Here are 11 crystals of three elements with their band gap and effective hole mass. The values come from WC calculations run in GPAW. Structures: relaxed earlier with r2SCAN, then used as they were. No calculation is behind the mean atomic mass. It is read off the formula.

| crystal | band gap (eV) | mean atomic mass (u) | hole mass (mₑ) |
|---|---|---|---|
| CsAu3Te2 (P-3m1) | 2.03 | 163 | 0.965 |
| Cd4Te3Se (Pmm2) | 0.41 | 114 | 0.124 |
| BiSeCl (Pnma) | 1.58 | 108 | 1.424 |
| Zn2HgS3 (P3m1) | 0.34 | 71 | 0.284 |
| GaIn5P6 (P3m1) | 0.39 | 69 | 0.131 |
| Al2SbAs (Pmn2_1) | 0.78 | 63 | 0.334 |
| LiGaSe2 (Pna2_1) | 2.12 | 59 | 0.526 |
| Ta2ZnO6 (P4_2/mnm) | 2.80 | 58 | 1.883 |
| CsRbH2 (P4/mmm) | 2.03 | 55 | 0.706 |
| Ge2N2O (Cmc2_1) | 2.86 | 38 | 1.452 |
| B2PN (Pmn2_1) | 0.36 | 17 | 0.373 |

The effective hole mass runs from 0.124 mₑ for Cd4Te3Se up to 1.883 mₑ for Ta2ZnO6. There is a rough trend. A larger band gap usually comes with a larger effective hole mass. LiGaSe2 and BiSeCl go against this. LiGaSe2 has the larger band gap of the two (2.12 eV against 1.58 eV), yet its effective hole mass is smaller: 0.526 mₑ against 1.424 mₑ. Band gaps from WC are usually smaller than measured ones.